Point defects in crystals that contain palladium: computed maximum shift of a host atom, defect formation energy and outward shift of the neighbours

The following table holds the maximum shift of a host atom, defect formation energy and outward shift of the neighbours of 7 point defects in crystals that contain palladium. All values come from calculations with r2SCAN+D3(BJ)-ATM in the unnamed code.

```
crystal,crystal structure,defect,max. shift of a host atom (Å),defect formation energy (eV),mean outward shift of neighbours (Å)
Cu2AuPd6Sn3,Pmmm,"Cu-on-Sn antisite (next to 2 Au, 2 Cu and 8 Pd), cell of 24 atoms",0.190,0.6,-0.046
Cu4Pd,I4/m,"Pd vacancy, cell of 29 atoms",0.083,1.6,-0.061
YPdBi,half-Heusler,"Y-on-Bi antisite, cell of 24 atoms",0.087,3.0,-0.087
PdPt,P4/mmm,"Pt-on-Pd antisite, cell of 32 atoms",0.011,-0.1,0.002
CuPd2Sn,P4/mmm,"Cu vacancy, cell of 31 atoms",0.082,0.4,-0.012
ScPd6Sb,P4/mmm,"Sc vacancy, cell of 31 atoms",0.040,4.5,-0.011
Pd5GeSn,P4/mmm,"Pd vacancy (12-fold site), cell of 27 atoms",0.042,1.3,-0.029
```

Sorting by outward shift of the neighbours, we find that the maximum shift of a host atom mostly falls as the outward shift of the neighbours rises. A case that does not fit is the comparison of the Cu-on-Sn antisite in Cu2AuPd6Sn3 (outward shift of the neighbours −0.046 Å, maximum shift of a host atom 0.190 Å) with the Pd vacancy in Cu4Pd (outward shift of the neighbours −0.061 Å, maximum shift of a host atom 0.083 Å), where the larger outward shift of the neighbours is accompanied by a larger maximum shift of a host atom.

The defect energies refer to neutral defects, with atoms exchanged with the pure elements.